# Distance to the site's neighbours, substitution energy, change in volume per atom and density of states near the Fermi level of point defects in crystals that contain titanium

This table holds distance to the site's neighbours, substitution energy, change in volume per atom and density of states near the Fermi level for 15 point defects in crystals that contain titanium, each obtained from HSE06 calculations run in the unnamed plane-wave code.

```
crystal,crystal structure,defect,mean distance to neighbours (Å),substitution energy (eV),change in volume (%),DOS within 0.4 eV of the Fermi level (states/eV per atom)
Ti,hcp,"Pd-doped, cell of 36 atoms",2.8901,-0.74,-0.6,0.715
TiAl,P4/mmm,"Ge-doped, cell of 32 atoms",2.8200,-0.40,-0.5,0.571
Ti5Se4,I4/m,"Cl-doped, cell of 27 atoms",2.5646,0.93,-0.8,0.508
Ti2Pd,I4/mmm,"Pt-doped, cell of 27 atoms",2.7283,-0.91,-0.1,0.499
Ti2Cu,I4/mmm,"Nb-doped, cell of 27 atoms",2.8248,0.47,0.4,0.464
Ti2In5,P4/mbm,"Nb-doped, cell of 28 atoms",3.0123,0.06,0.0,0.451
Zr3Ti3SiGe2,P-62m,"Sb-doped, cell of 54 atoms",2.8700,-0.02,0.7,0.438
TiCr2,cubic Laves,"Mo-doped, cell of 24 atoms",2.4734,-0.72,1.7,0.413
TiAu,P4/nmm,"Ag-doped, cell of 32 atoms",2.9827,0.79,0.0,0.384
Ti2InN,P6_3/mmc,"Ga-doped, cell of 32 atoms",2.9744,-0.44,-1.2,0.347
Ti2Rh,I4/mmm,"V-doped, cell of 27 atoms",2.8590,0.53,-0.8,0.341
TiSi,Pnma,"Sb-doped, cell of 32 atoms",2.7650,5.43,2.9,0.332
TiN,rock salt,"Ni-doped, cell of 32 atoms",2.1180,3.53,0.0,0.297
Ti2GaC,P6_3/mmc,"B-doped, cell of 32 atoms",2.1401,1.54,0.9,0.286
Ti2O3,R-3c,"Cd-doped, cell of 40 atoms",2.2585,4.32,1.6,0.019
```

A higher substitution energy tends to go with a lower density of states near the Fermi level in this set. Counterexample: Cl-doped Ti5Se4, substitution energy 0.93 eV, density of states near the Fermi level 0.508 states/eV per atom, against Ga-doped Ti2InN, substitution energy -0.44 eV, density of states near the Fermi level 0.347 states/eV per atom. The substitution energy is higher for Cl-doped Ti5Se4, the density of states near the Fermi level higher. The density of states near the Fermi level ranges from 0.019 states/eV per atom for Cd-doped Ti2O3 to 0.715 states/eV per atom for Pd-doped Ti.

Energies are given for neutral defects, with atoms exchanged with the pure elements.